### Crystals of two elements and their calculated net spin moment per atom and Fermi velocity

For this numerical experiment the net spin moment per atom and Fermi velocity of 11 crystals of two elements were calculated with WC, using SIESTA, and the results are collected in the following table. The crystal structures were taken from an earlier relaxation with PBEsol.

```
crystal             net moment per atom (μB)  mean Fermi velocity (×10⁵ m/s)
CoRh (NiAs type)                        1.11                            3.00
GaNi3 (Cu3Au type)                      0.16                            2.27
NiPt2 (CdI2 type)                       0.44                            3.37
CoNi (CsCl type)                        1.16                            2.20
NiPd (C2/m)                             0.54                            2.38
Co3Rh (P-6m2)                           1.38                            3.04
NiPt (P4/mmm)                           0.51                            3.30
FeCo (Cmmm)                             2.18                            3.73
Mn3Ge (Cu3Au type)                      1.27                            1.88
CrN (rock salt)                         1.08                            2.35
Fe3Si (Fm-3m)                           1.25                            2.72
```

Of all the crystals listed, FeCo shows the largest net spin moment per atom (2.18 μB) and GaNi3 the smallest (0.16 μB). Across this table, the Fermi velocity and the net spin moment per atom show no clear relation to each other. For the 5 crystals that contain nickel, the mean net spin moment per atom is 0.56 μB, and for all other crystals in the table it is 1.38 μB.